Calculated maximum atomic spin moment and distance to the site's neighbours for point defects in crystals that contain vanadium

Below are 13 point defects in crystals that contain vanadium with their maximum atomic spin moment and distance to the site's neighbours. All values were calculated with PBE using the unnamed code.

| crystal | crystal structure | defect | max. spin moment of an atom (μB) | mean distance to neighbours (Å) |
|---|---|---|---|---|
| Na3VO4 | I-42m | Zr-doped, cell of 32 atoms | 0.2 | 1.9729 |
| Sr2VGaO6 | Fm-3m | F-doped, cell of 40 atoms | 0.2 | 2.0856 |
| V2ZnO6 | C2 | Hf-doped, cell of 36 atoms | 0.3 | 1.9427 |
| TaVO5 | P2_1/m | 5% N | 0.4 | 1.6549 |
| Zr2VCoH6 | Amm2 | Hf-doped, cell of 30 atoms | 0.6 | 2.1641 |
| V2MoO8 | – | Hf-doped, sheet, cell of 33 atoms | 0.7 | 2.0333 |
| V2MnFe | P4/mmm | 12.5% Cr | 0.8 | 2.4855 |
| ScNb2VB4 | Amm2 | Mn-doped, cell of 32 atoms | 1.2 | 2.3114 |
| ScTa2V | Pmm2 | Nb-doped, cell of 32 atoms | 1.7 | 2.9959 |
| VInO3 | R32 | 16.7% F | 1.8 | 2.1568 |
| V2Br3Cl3 | – | 8.33% S, sheet | 1.8 | 2.2339 |
| TiVSi4 | Amm2 | Mn-doped, cell of 36 atoms | 1.9 | 2.5753 |
| VMnB2O6 | R-3 | In-doped, cell of 40 atoms | 3.8 | 2.1721 |

Where the maximum atomic spin moment is larger, the distance to the site's neighbours is mostly larger too. In-doped VMnB2O6 and Nb-doped ScTa2V run against this: In-doped VMnB2O6 has the larger maximum atomic spin moment (3.8 μB against 1.7 μB), yet its distance to the site's neighbours is smaller, 2.1721 Å against 2.9959 Å.